We calculated the density of states near the Fermi level, formation energy and mean nearest-neighbour distance of 15 crystals that contain niobium with PBEsol. The calculations used VASP. The table gives the results. The column for mean atomic mass is derived from the formula rather than calculated.

```
crystal     structure  DOS within 0.2 eV of the Fermi level (states/eV per atom)  formation energy (eV/atom)  mean atomic mass (u)  mean nearest-neighbour distance (Å)
Ca2HfNbO6      P4/mmm                                                       0.23                       −3.08                  44.8                                 2.17
Ca2NbSnO6        Pmm2                                                       0.24                       −2.52                  38.8                                 2.07
Ta2NbPN2           Pm                                                       0.24                       −0.98                  85.6                                 2.14
NbSnO4           Cmmm                                                       0.26                       −2.19                  45.9                                 2.03
TaNb2C3        I4/mmm                                                       0.30                       −0.66                  67.1                                 2.21
HfNb2CN2         Imm2                                                       0.31                       −1.29                  67.4                                 2.19
TaNbWC3          I4mm                                                       0.39                       −0.38                  82.3                                 2.19
NbSi2B            R3m                                                       0.41                        0.03                  40.0                                 2.29
Nb2RuC       P6_3/mmc                                                       0.62                       −0.38                  74.7                                 2.31
NbMo           P2_1/m                                                       0.62                       −0.09                  94.4                                 2.73
NbAl6Mo2         C222                                                       0.82                       −0.14                  49.6                                 2.64
Nb3AlPtW3          R3                                                       1.19                       −0.17                 131.5                                 2.58
Nb3Ag      Cu3Au type                                                       1.26                        0.23                  96.6                                 2.90
Nb6InSi          Pm-3                                                       1.28                       −0.20                  87.5                                 2.58
NbPtRu2       Heusler                                                       1.32                        0.01                 122.5                                 2.68
```

- The mean nearest-neighbour distance largely follows the density of states near the Fermi level. Crystals with a higher density of states near the Fermi level mostly show a larger mean nearest-neighbour distance.
- Compare Nb6InSi with NbMo. The density of states near the Fermi level of Nb6InSi is higher, at 1.28 states/eV per atom against 0.62 states/eV per atom. But its mean nearest-neighbour distance is smaller, at 2.58 Å against 2.73 Å.
- Nb3Ag has the largest mean nearest-neighbour distance, 2.90 Å. NbSnO4 has the smallest mean nearest-neighbour distance, 2.03 Å.